Point defects in crystals that contain selenium, calculated change in volume per atom and distance to the site's neighbours

Below are 6 point defects in crystals that contain selenium with their change in volume per atom and distance to the site's neighbours. Each value was computed in MACE 0.3.16 at the MACE-MPA-0 level.

```
crystal     crystal structure                      defect  change in volume (%)  mean distance to neighbours (Å)
NaCrSe2                  R-3m   V-doped, cell of 28 atoms                  0.12                           2.6012
Zn5CdSe3S3               P3m1                      20% Ga                  2.35                           2.5145
Sn2Pb3Se4S                R3m                       25% P                 −3.79                           2.9218
MgPb2Te2Se               P3m1  In-doped, cell of 24 atoms                 −0.85                           3.2004
MnZn4Se5                  R3m                    6.67% Br                  0.10                           2.6820
Ti3SeS2                 P-6m2                     8.33% V                 −0.66                           2.5194
```

In most cases, where the change in volume per atom is larger, the distance to the site's neighbours is smaller. Not all pairs follow the trend. V-doped NaCrSe2 has a larger change in volume per atom than Ti3SeS2 with 8.33% V (0.12 % vs. −0.66 %). Its distance to the site's neighbours is larger, though: 2.6012 Å vs. 2.5194 Å.